**Computed values of minimum optical phonon frequency and Young's modulus for crystals of space group C2/m that contain cobalt**

I used LAMMPS 22 Jul 2025 with MEAM to calculate the minimum optical phonon frequency and Young's modulus of 9 crystals of space group C2/m that contain cobalt. The table collects the results. The column with the mean atomic mass is taken from the formula, not from the calculations.

```json
[
  {"crystal": "CoNi2", "min. optical phonon at Γ (cm⁻¹)": 143.28, "Young's modulus (GPa)": 241.5, "mean atomic mass (u)": 58.8},
  {"crystal": "Fe5Co2", "min. optical phonon at Γ (cm⁻¹)": 98.49, "Young's modulus (GPa)": 214.5, "mean atomic mass (u)": 56.7},
  {"crystal": "CoNi6", "min. optical phonon at Γ (cm⁻¹)": 149.65, "Young's modulus (GPa)": 241.1, "mean atomic mass (u)": 58.7},
  {"crystal": "CoPt", "min. optical phonon at Γ (cm⁻¹)": 105.71, "Young's modulus (GPa)": 191.0, "mean atomic mass (u)": 127.0},
  {"crystal": "Al6Co", "min. optical phonon at Γ (cm⁻¹)": 125.25, "Young's modulus (GPa)": 102.3, "mean atomic mass (u)": 31.5},
  {"crystal": "CoNi4", "min. optical phonon at Γ (cm⁻¹)": 176.56, "Young's modulus (GPa)": 241.1, "mean atomic mass (u)": 58.7},
  {"crystal": "Fe2Co2Ni", "min. optical phonon at Γ (cm⁻¹)": 117.85, "Young's modulus (GPa)": 234.0, "mean atomic mass (u)": 57.6},
  {"crystal": "MnFeCo2Ni4", "min. optical phonon at Γ (cm⁻¹)": 133.74, "Young's modulus (GPa)": 212.3, "mean atomic mass (u)": 57.9},
  {"crystal": "Fe3CoNi8", "min. optical phonon at Γ (cm⁻¹)": 128.54, "Young's modulus (GPa)": 240.0, "mean atomic mass (u)": 58.0}
]
```

Of the crystals listed, CoNi2 has the highest Young's modulus (241.5 GPa) and Al6Co the lowest Young's modulus (102.3 GPa). The minimum optical phonon frequency tends to grow with the Young's modulus, with some exceptions. I note Fe5Co2 and Al6Co as one departure from the rule. The Young's modulus of Fe5Co2 (214.5 GPa) is higher than that of Al6Co (102.3 GPa), and still its minimum optical phonon frequency, 98.49 cm⁻¹, is lower than 125.25 cm⁻¹. The minimum optical phonon frequency of CoNi2 is 143.28 cm⁻¹ and that of CoNi4 is 176.56 cm⁻¹, although the Young's modulus of the two hardly differs (241.5 GPa and 241.1 GPa). I split the table into the 6 crystals that contain nickel and the others. The mean Young's modulus is 235.0 GPa for the first group and 169.3 GPa for the second.